Table of band gaps for crystals of space group P4/mmm that contain oxygen

We calculated the band gaps of 7 crystals of space group P4/mmm that contain oxygen with r2SCANh, using the unnamed code. The table collects the results. The crystal structures were relaxed beforehand with PBEsol, a different method from the one used here. Mean atomic mass comes straight from the formula, not from the calculations.

| crystal | band gap (eV) | mean atomic mass (u) |
|---|---|---|
| Mg3ZnO4 | 4.32 | 25.29 |
| MgZnO2 | 3.27 | 30.42 |
| Sr2TiSnO6 | 3.19 | 43.78 |
| Ba2TiSnO6 | 3.10 | 53.72 |
| SrZrSeO2 | 3.09 | 57.96 |
| BaCaTi2O6 | 3.07 | 36.91 |
| TiSnPb2O6 | 2.88 | 67.70 |

Crystals with a larger band gap mostly have a lower mean atomic mass. BaCaTi2O6 and Ba2TiSnO6 are one counterexample. The band gap of Ba2TiSnO6 (3.10 eV) is larger than that of BaCaTi2O6 (3.07 eV), but the mean atomic mass of Ba2TiSnO6 (53.72 u) is higher than that of BaCaTi2O6 (36.91 u). SrZrSeO2 (band gap 3.09 eV) and BaCaTi2O6 (band gap 3.07 eV) are nearly level in band gap. In mean atomic mass they differ clearly, 57.96 u against 36.91 u. If we group by whether the crystals contain titanium, the 4 that do average 3.06 eV in band gap, and the others 3.56 eV.